**On the volume per atom, minimum optical phonon frequency and elastic constant C33 of crystals that contain gold**

The table below lists the volume per atom, minimum optical phonon frequency and elastic constant C33 of 18 crystals that contain gold, as they were calculated with PET-OMat-S in UPET. The mean atomic mass was derived from the formula of each crystal rather than from the calculations.

| crystal | mean atomic mass (u) | volume per atom (Å³) | min. optical phonon at Γ (cm⁻¹) | C33 (GPa) |
|---|---|---|---|---|
| InAu2BiSb2 (R3m) | 160.21 | 27.25 | 23.4 | 57.74 |
| AuSn (NiAs type) | 157.84 | 23.86 | 43.2 | 127.20 |
| InAgAu2Sn (P3m1) | 147.07 | 22.76 | 25.1 | 53.24 |
| Au3Sn2Sb4 (P-3m1) | 146.15 | 26.73 | 27.1 | 87.45 |
| CuAu2Sn (P3m1) | 144.05 | 19.07 | 57.3 | 154.04 |
| In2Au2SnSb (R3m) | 144.01 | 25.85 | 18.1 | 73.21 |
| In3Au2Pd (R3m) | 140.80 | 23.17 | 22.8 | 69.28 |
| Au3Pd4Sn2 (P-3m1) | 139.33 | 20.84 | 41.2 | 140.94 |
| GaAuSn (I4mm) | 128.47 | 21.37 | 21.8 | 78.92 |
| In3Ni2Au3Pd4 (P3m1) | 123.20 | 16.62 | 30.5 | 182.99 |
| Y2AgAuSb4 (P-4m2) | 121.21 | 24.46 | 43.6 | 91.38 |
| Sr2AgAuSb2 (P-6m2) | 120.60 | 29.07 | 28.2 | 49.67 |
| AlAuTe2 (P3m1) | 119.79 | 31.62 | 31.7 | 74.84 |
| Cu5AuSn6 (P-3m1) | 102.25 | 20.11 | 39.9 | 111.52 |
| Ni4CuAuSn2 (R-3m) | 91.59 | 14.08 | 67.1 | 228.67 |
| Mn2NiAu (P4/mmm) | 91.38 | 14.25 | 92.8 | 196.92 |
| Al3CoAu (P3m1) | 67.37 | 15.50 | 117.6 | 231.94 |
| Li4InAuGe2 (R-3m) | 60.60 | 16.24 | 33.2 | 90.14 |

Crystals with a higher minimum optical phonon frequency tended to have a higher elastic constant C33 as well. One exception was Y2AgAuSb4: its minimum optical phonon frequency was higher than that of In3Ni2Au3Pd4 (43.6 cm⁻¹ against 30.5 cm⁻¹), yet its elastic constant C33, 91.38 GPa, was lower than the 182.99 GPa of In3Ni2Au3Pd4. Of all the crystals listed, Al3CoAu had the highest elastic constant C33 and Sr2AgAuSb2 the lowest.